Using UPET 0.3.1 with PET-OMAD-S, the bulk modulus, Debye temperature, linear thermal expansion coefficient at 300 K and density were calculated for 8 crystals that contain rhodium, and the table below presents them side by side.

| crystal | structure | bulk modulus (GPa) | elastic Debye temperature (K) | linear thermal expansion at 300 K (×10⁻⁶/K) | density (g/cm³) |
|---|---|---|---|---|---|
| Au3Rh | Cu3Au type | 188.0 | 174.9 | 13 | 18.02 |
| NbCo2Rh | P4/mmm | 227.2 | 515.7 | 4 | 10.41 |
| Al4Rh3Ir | Im-3m | 200.1 | 461.4 | 9 | 9.60 |
| YRh3B | Pm-3m | 187.3 | 409.0 | 8 | 9.52 |
| Al2NiRh | P4/mmm | 172.8 | 456.1 | 12 | 7.13 |
| Sc3AuRh2 | P-3m1 | 128.7 | 261.3 | 13 | 8.74 |
| TiTaRh6 | Fm-3m | 255.1 | 461.9 | 8 | 12.60 |
| RhIr3 | Cu3Au type | 367.4 | 470.1 | 7 | 20.29 |

As a tendency, the crystals whose linear thermal expansion coefficient at 300 K is larger show a lower Debye temperature, even if a few do not fit. Al4Rh3Ir and YRh3B run against this tendency. Al4Rh3Ir has the larger linear thermal expansion coefficient at 300 K (9 ×10⁻⁶/K against 8 ×10⁻⁶/K), while its Debye temperature of 461.4 K is higher than the 409.0 K of YRh3B.